This table gives calculated mean nearest-neighbour distance, density and Fermi velocity for 12 crystals of three elements. All values come from PBE calculations that we run in CP2K.

| crystal | mean nearest-neighbour distance (Å) | density (g/cm³) | mean Fermi velocity (×10⁵ m/s) |
|---|---|---|---|
| Ta2CN (Imm2) | 2.227 | 14.46 | 3.5 |
| LiInAg2 (Heusler) | 2.878 | 7.63 | 12.3 |
| TiTaW2 (Pmmm) | 2.769 | 14.99 | 4.6 |
| TaCrH (Amm2) | 1.881 | 12.09 | 3.7 |
| TaSiGe2 (R3m) | 2.458 | 6.28 | 2.9 |
| NbAlMo2 (P4/mmm) | 2.716 | 7.89 | 3.6 |
| CoSnN2 (P3m1) | 2.031 | 6.34 | 3.2 |
| TaMoN2 (P4/mmm) | 2.183 | 12.10 | 6.0 |
| Ti2CuAu (P4mm) | 2.701 | 9.35 | 3.8 |
| Ta2CN (P4/mmm) | 2.211 | 14.88 | 9.7 |
| GaCuS2 (P4/mmm) | 2.499 | 5.06 | 7.0 |
| MgNbC2 (P4/mmm) | 2.229 | 5.13 | 4.9 |

- At 14.99 g/cm³, the density of TiTaW2 is the highest density in the table. The lowest density belongs to GaCuS2, with 5.06 g/cm³.
- We find no clear connection between the density and the mean nearest-neighbour distance of these crystals.
- The mean density is 12.47 g/cm³ for the 6 crystals that contain tantalum, compared with 6.90 g/cm³ for the rest of the table.
- With a density of 14.99 g/cm³ for TiTaW2 and 14.88 g/cm³ for Ta2CN (P4/mmm), the two crystals are almost equal in this respect, yet the mean nearest-neighbour distance is 2.769 Å for TiTaW2 and 2.211 Å for Ta2CN (P4/mmm).